Table of band gaps for crystals of space group P3m1

For 10 crystals of space group P3m1, the band gaps were calculated with G0W0@LDA. The calculations were run in ABINIT, and the results are collected in the table. All structures had been relaxed beforehand, with r2SCAN. Unlike the other columns, the mean atomic mass follows directly from the formula.

| crystal | band gap (eV) | mean atomic mass (u) |
|---|---|---|
| ScAl3N4 | 4.42 | 22.7 |
| Al3InN4 | 2.63 | 31.5 |
| InAlN2 | 2.01 | 42.5 |
| GaAlN2 | 4.36 | 31.2 |
| SrAlGeH | 1.13 | 47.1 |
| GaAl3N4 | 4.88 | 25.8 |
| YScO3 | 5.70 | 36.4 |
| AlIn2AsP2 | 0.88 | 65.6 |
| AlBN2 | 5.81 | 16.5 |
| InAlSb2 | 0.80 | 96.3 |

The largest band gap in the table is found for AlBN2 (5.81 eV), the smallest for InAlSb2 (0.80 eV). In general, the band gap is smaller where the mean atomic mass is higher.

An exception is found for YScO3 and ScAl3N4: the mean atomic mass of YScO3 is higher (36.4 u against 22.7 u), yet its band gap is larger (5.70 eV against 4.42 eV). A mean band gap of 1.58 eV is found for the 4 crystals that contain indium, compared with 4.38 eV for the rest.